This table holds calculated values of the transverse speed of sound, elastic constant C11 and volume per atom for 15 crystals that contain lithium. The calculations were done in UPET at the PET-OMat-S level. It is worth remembering that not all crystals considered here are known to be makeable. Calculations of this kind cannot settle that, and some exist only on paper.

```json
[
  {"crystal": "Li6CoBi2", "structure": "P-62m", "transverse speed of sound (km/s)": 1.688, "C11 (GPa)": 53, "volume per atom (Å³)": 19.5},
  {"crystal": "LiGaSe2", "structure": "I-42d", "transverse speed of sound (km/s)": 2.138, "C11 (GPa)": 52, "volume per atom (Å³)": 24.1},
  {"crystal": "RbLiSe", "structure": "P4/nmm", "transverse speed of sound (km/s)": 1.959, "C11 (GPa)": 41, "volume per atom (Å³)": 27.2},
  {"crystal": "LiAuI2", "structure": "R3m", "transverse speed of sound (km/s)": 1.056, "C11 (GPa)": 36, "volume per atom (Å³)": 34.0},
  {"crystal": "Li2TlPb", "structure": "Heusler", "transverse speed of sound (km/s)": 1.346, "C11 (GPa)": 48, "volume per atom (Å³)": 21.9},
  {"crystal": "LiFeN", "structure": "P6_3mc", "transverse speed of sound (km/s)": 2.919, "C11 (GPa)": 199, "volume per atom (Å³)": 10.7},
  {"crystal": "LiIn2H6", "structure": "P321", "transverse speed of sound (km/s)": 1.574, "C11 (GPa)": 37, "volume per atom (Å³)": 12.0},
  {"crystal": "LiAl3Ni12", "structure": "P4/mmm", "transverse speed of sound (km/s)": 3.178, "C11 (GPa)": 225, "volume per atom (Å³)": 11.1},
  {"crystal": "Li2WSnO6", "structure": "R3", "transverse speed of sound (km/s)": 3.742, "C11 (GPa)": 234, "volume per atom (Å³)": 10.9},
  {"crystal": "LiH", "structure": "rock salt", "transverse speed of sound (km/s)": 6.963, "C11 (GPa)": 83, "volume per atom (Å³)": 8.0},
  {"crystal": "LiAlS2", "structure": "I-42d", "transverse speed of sound (km/s)": 3.447, "C11 (GPa)": 68, "volume per atom (Å³)": 20.1},
  {"crystal": "CaLi3MnP3", "structure": "R-3", "transverse speed of sound (km/s)": 3.338, "C11 (GPa)": 76, "volume per atom (Å³)": 18.0},
  {"crystal": "BaLi2Se2", "structure": "I4/mmm", "transverse speed of sound (km/s)": 2.183, "C11 (GPa)": 82, "volume per atom (Å³)": 23.5},
  {"crystal": "Li3VS4", "structure": "P-43m", "transverse speed of sound (km/s)": 1.870, "C11 (GPa)": 30, "volume per atom (Å³)": 26.5},
  {"crystal": "BaCaLi2Bi2", "structure": "P-3m1", "transverse speed of sound (km/s)": 2.021, "C11 (GPa)": 65, "volume per atom (Å³)": 29.9}
]
```

- There is a general tendency for the transverse speed of sound to be higher in crystals whose elastic constant C11 is higher.
- Compare Li2TlPb with Li3VS4. Although the elastic constant C11 of Li2TlPb (48 GPa) is higher than that of Li3VS4 (30 GPa), the transverse speed of sound of Li2TlPb (1.346 km/s) is lower than that of Li3VS4 (1.870 km/s).
- We see the same kind of departure when comparing LiFeN with LiAlS2. Here LiFeN has the higher elastic constant C11, 199 GPa as opposed to 68 GPa, and yet its transverse speed of sound (2.919 km/s) is lower than that of LiAlS2 (3.447 km/s).
- Li2WSnO6 has the highest elastic constant C11 of the table, 234 GPa. At the other end is Li3VS4, with 30 GPa.